### Volume per atom, effective electron mass, band gap and effective hole mass of crystals that contain tellurium

Listed below are the volume per atom, effective electron mass, band gap and effective hole mass of 11 crystals that contain tellurium. All values were obtained from PBE calculations in VASP.

| crystal | structure | volume per atom (Å³) | electron mass (mₑ) | band gap (eV) | hole mass (mₑ) |
|---|---|---|---|---|---|
| Cd4Te3Se | P3m1 | 34.62 | 0.048 | 0.32 | 0.13 |
| Cd8TeSe6S | F-43m | 30.10 | 0.050 | 0.37 | 0.14 |
| Zn3CdTe2Se2 | Fmm2 | 27.99 | 0.069 | 0.65 | 0.16 |
| Cd12TeSe9S2 | Cm | 29.65 | 0.064 | 0.59 | 0.18 |
| Sc2Sn2Te4Se | Cm | 31.24 | 0.911 | 0.59 | 0.24 |
| MgPbTeSe | R3m | 28.16 | 0.227 | 0.55 | 0.27 |
| Mg3Zn5Te8 | Cm | 31.38 | 0.118 | 1.37 | 0.30 |
| Mg3Zn3TeS5 | P3m1 | 23.16 | 0.189 | 0.47 | 0.31 |
| Zn7Te2Se2S3 | Imm2 | 23.61 | 0.110 | 0.87 | 0.38 |
| HfGeTe4 | Cmc2_1 | 31.88 | 0.359 | 0.43 | 0.44 |
| Rb2TeCl6 | Fm-3m | 32.56 | 0.669 | 2.65 | 2.38 |

In this set of crystals, the volume per atom does not follow the band gap in any clear way. Averaged over the 4 crystals that contain zinc, the volume per atom is 26.54 Å³, while the other crystals give a mean of 31.17 Å³.

Band gaps calculated with PBE are usually smaller than measured values.